For 11 films with (311) faces, the surface energy and mean nearest-neighbour distance were calculated with PET-OMat-S in UPET 0.3.1, and the results are collected in the following table.

```
crystal     crystal structure    film  surface energy (J/m²)  mean nearest-neighbour distance (Å)
Au(311)                   fcc   8.6 Å                  0.803                                 2.84
Ag(311)                   fcc  12.5 Å                  0.831                                 2.88
Mg2Ge(311)       antifluorite  13.4 Å                  1.042                                 2.68
Mg2Si(311)       antifluorite  22.9 Å                  1.110                                 2.69
Ni3Ge(311)         Cu3Au type   6.4 Å                  1.992                                 2.39
GaFe3(311)         Cu3Au type   5.4 Å                  2.150                                 2.47
Fe3Pt(311)         Cu3Au type   5.5 Å                  2.224                                 2.55
Co3Rh(311)         Cu3Au type   4.3 Å                  2.281                                 2.37
Ni3Si(311)         Cu3Au type   7.3 Å                  2.297                                 2.34
Ni(311)                   fcc  11.5 Å                  2.456                                 2.43
V(311)                    bcc   5.9 Å                  2.625                                 2.44
```

The mean nearest-neighbour distance tends to be smaller where the surface energy is higher. An exception is provided by V(311) and Co3Rh(311). The surface energy is higher for V(311), at 2.625 J/m² compared with 2.281 J/m², yet the mean nearest-neighbour distance of V(311) is larger, at 2.44 Å compared with 2.37 Å. Among the crystals listed, Ag(311) has the largest mean nearest-neighbour distance, at 2.88 Å, whereas the smallest mean nearest-neighbour distance, 2.34 Å, belongs to Ni3Si(311).